For 10 germanium-doped crystals, the gap between filled and empty levels and substitution energy were calculated with r2SCAN+D3(BJ), using VASP 6.6.1, and are collected in the table.

| crystal | crystal structure | defect | gap between filled and empty levels (eV) | substitution energy (eV) |
|---|---|---|---|---|
| AsPO4 | Pnma | Ge-doped, cell of 48 atoms | 0.870 | 4.73 |
| CrSiTe3 | R-3 | Ge-doped, cell of 30 atoms | 0.556 | 0.13 |
| Sb2S3 | Pnma | Ge-doped, cell of 40 atoms | 0.521 | 0.80 |
| HgSe | P3_221 | Ge-doped, cell of 24 atoms | 0.355 | 1.96 |
| SbSI | Pnma | Ge-doped, cell of 24 atoms | 0.331 | 0.91 |
| GaIn2Se3 | P1 | Ge-doped, cell of 36 atoms | 0.000 | 1.82 |
| Sb2Te2Se | R-3m | Ge-doped, cell of 35 atoms | 0.000 | 0.43 |
| Al4Se3S | P3m1 | Ge-doped, cell of 32 atoms | 0.000 | 2.04 |
| GaIn3Se3S | P3m1 | Ge-doped, cell of 32 atoms | 0.000 | 1.68 |
| Bi4Se3 | R-3m | Ge-doped, cell of 28 atoms | 0.000 | 0.50 |

The 6 crystals that contain selenium have a mean gap between filled and empty levels of 0.059 eV, against 0.570 eV for the remaining crystals. Within this set, the substitution energy and the gap between filled and empty levels vary without a clear connection.

All defects are taken as neutral. Their energies refer to atoms exchanged with the pure elements.